Minimum direct gaps of crystals of three elements

Here we have calculated the minimum direct gaps for 16 crystals of three elements, using G0W0@PBE as the method and ABINIT as the program, and collected the results in a table. The geometry of each crystal was taken from a previous relaxation, which used r2SCAN+D3(BJ) as its method. The mean atomic mass in the table is not a result of the calculations. It follows directly from the chemical formula.

| crystal | structure | mean atomic mass (u) | minimum direct gap (eV) |
|---|---|---|---|
| ZnH2O2 | P-3m1 | 19.9 | 5.092 |
| MgZnCl4 | P-4m2 | 38.6 | 6.729 |
| AlPS4 | I222 | 31.0 | 4.506 |
| MgH2O2 | P-3m1 | 11.7 | 7.600 |
| ZrHfS4 | P3m1 | 66.3 | 2.611 |
| HfPtS4 | P3m1 | 83.6 | 2.252 |
| CdH2O2 | P-3m1 | 29.3 | 3.990 |
| HfSnSe4 | P-3m1 | 102.2 | 1.589 |
| HfPtS4 | P2/m | 83.6 | 1.775 |
| BiTeCl | P6_3mc | 124.0 | 1.854 |
| HfTiS4 | P3m1 | 59.1 | 1.556 |
| WTeS | P6_3mc | 114.5 | 1.960 |
| ZrSnS4 | P-3m1 | 56.4 | 2.407 |
| MoTeS | P6_3mc | 85.2 | 1.759 |
| ZrPtS4 | P2/m | 69.1 | 1.641 |
| HfSnS4 | P3m1 | 70.9 | 2.807 |

Reading down the column, we find that the minimum direct gap is largest for MgH2O2, at 7.600 eV, and smallest for HfTiS4, at 1.556 eV. In most cases, the crystal with the higher mean atomic mass of a pair is also the one whose minimum direct gap is smaller, so one property tends to fall as the other rises. An exception can be found in WTeS and HfTiS4. With 114.5 u, WTeS has a higher mean atomic mass than HfTiS4 with 59.1 u, yet its minimum direct gap (1.960 eV) is larger than the minimum direct gap of HfTiS4 (1.556 eV). Among the crystals listed, 3 contain hydrogen. Their minimum direct gap averages 5.561 eV, compared with 2.573 eV for the others.